# Data on crystals that contain manganese: net spin moments per atom

Calculations with revPBE in VASP provided the net spin moments per atom for the 8 crystals that contain manganese in the following table. The crystal structures were relaxed with PBE before these calculations. From the formula alone follows the mean atomic mass, so this column is not a calculated result.

```
crystal,net moment per atom (μB),mean atomic mass (u)
MnCoPd2 (Pmmm),1.6,81.68
MnGa2Mo (P2_1/m),0.6,72.58
Mn7FeNi8 (Fmmm),2.2,56.87
MnMoSi2 (P2_1),0.5,51.76
Ba2MnNiO6 (P4/mmm),0.4,48.43
MnCoB (Fmmm),0.8,41.56
Mn2CoO3 (P-3m1),0.0,36.13
Mn2FeO3 (P-3m1),0.0,35.62
```

Split by whether they contain oxygen, the crystals give mean values of net spin moment per atom of 0.1 μB for the 3 that do and 1.1 μB for those that do not. There is a tendency for the mean atomic mass to be higher where the net spin moment per atom is larger. This does not hold for MnCoB and MnMoSi2. The net spin moment per atom of MnCoB is larger (0.8 μB against 0.5 μB), while its mean atomic mass is lower (41.56 u against 51.76 u).